Computed band gap, density, formation energy and volume per atom of crystals of space group P2

The data cover 12 crystals of space group P2. Their band gap, density, formation energy and volume per atom were computed in GPAW at the PBE level.

```
crystal      band gap (eV)  density (g/cm³)  formation energy (eV/atom)  volume per atom (Å³)
GeBiSbTe4            0.000              6.4                      −0.058                33.919
HfSiSnO6             3.405              3.8                      −2.385                20.549
Zr2TiSi3O12          4.148              2.8                      −2.927                16.477
InCu3O2              0.000              5.8                      −0.397                16.159
TiVWGe6              0.000              8.6                      −0.178                15.420
Zr2TiMoSi8           0.000              5.0                      −0.516                15.206
ZrHfTi2O8            2.796              5.2                      −3.224                13.059
ZrHfGe2O8            3.338              6.0                      −2.434                12.610
MgCdW2O8             3.132              7.2                      −2.132                12.141
ZrTiGe2O8            2.558              4.8                      −2.343                11.994
MgCuW2O8             0.000              7.2                      −1.985                11.264
HfSiGe2O8            2.689              6.8                      −2.222                 9.830
```

The band gap and the formation energy tend to move in opposite directions. Where the band gap is larger, the formation energy is mostly lower. Against the trend, the formation energy of HfSiSnO6 is higher than that of ZrHfTi2O8, at −2.385 eV/atom against −3.224 eV/atom. This holds although the band gap of HfSiSnO6 is larger, at 3.405 eV against 2.796 eV. The formation energy ranges from −3.224 eV/atom for ZrHfTi2O8 to −0.058 eV/atom for GeBiSbTe4. Among the crystals, 9 contain oxygen. Their mean formation energy is −2.228 eV/atom, against −0.251 eV/atom for the rest. These calculations do not tell whether each crystal can be made. A few of them have only been described on paper.